**Table of minimum direct gaps for crystals of space group I4_1md**

For 6 crystals of space group I4_1md, the minimum direct gaps were calculated with HSE06 using VASP 6.6.1, and the results are collected below. The geometries come from a prior relaxation with PBE. The mean atomic mass is taken from the formulas. It is not an output of the calculations.

| crystal | mean atomic mass (u) | minimum direct gap (eV) |
|---|---|---|
| Ba2Te3 | 131 | 0.775 |
| Ba2S3 | 74 | 2.673 |
| NbN | 53 | 1.203 |
| B2TeS2 | 43 | 2.713 |
| GeSnO4 | 43 | 2.526 |
| TiSnO4 | 38 | 3.265 |

The largest minimum direct gap in the table belongs to TiSnO4 (3.265 eV), the smallest minimum direct gap to Ba2Te3 (0.775 eV). A higher mean atomic mass mostly goes with a smaller minimum direct gap, though not in every case. Ba2S3 runs against this trend: its mean atomic mass is higher than that of NbN (74 u against 53 u), yet its minimum direct gap is larger (2.673 eV against 1.203 eV).